# Crystals with the antifluorite structure: elastic constant C44 and lattice parameter a

The table holds calculated elastic constant C44 and lattice parameter a for 7 crystals with the antifluorite structure. The method was PBEsol, and the program was SIESTA. The mean atomic mass needs no calculation of the crystal. The formula is enough.

```json
[
  {"crystal": "K2Se", "C44 (GPa)": 8, "a (Å)": 7.577, "mean atomic mass (u)": 52.39},
  {"crystal": "Mg2Pt", "C44 (GPa)": 23, "a (Å)": 6.223, "mean atomic mass (u)": 81.23},
  {"crystal": "Mg2Pb", "C44 (GPa)": 27, "a (Å)": 6.860, "mean atomic mass (u)": 85.27},
  {"crystal": "In2Pd", "C44 (GPa)": 29, "a (Å)": 6.389, "mean atomic mass (u)": 112.02},
  {"crystal": "In2Rh", "C44 (GPa)": 30, "a (Å)": 6.313, "mean atomic mass (u)": 110.85},
  {"crystal": "Al2Ni", "C44 (GPa)": 52, "a (Å)": 5.654, "mean atomic mass (u)": 37.55},
  {"crystal": "Al2Cu", "C44 (GPa)": 65, "a (Å)": 5.761, "mean atomic mass (u)": 39.17}
]
```

The lattice parameter a and the elastic constant C44 mostly move in opposite ways. A crystal with a larger lattice parameter a usually has a lower elastic constant C44. Not every pair follows the trend. Take In2Pd and Mg2Pt, with a lattice parameter a of 6.389 Å and 6.223 Å. The elastic constant C44 values are 29 GPa and 23 GPa. So the elastic constant C44 of In2Pd is higher, against the trend. The elastic constant C44 ranges from 8 GPa for K2Se to 65 GPa for Al2Cu.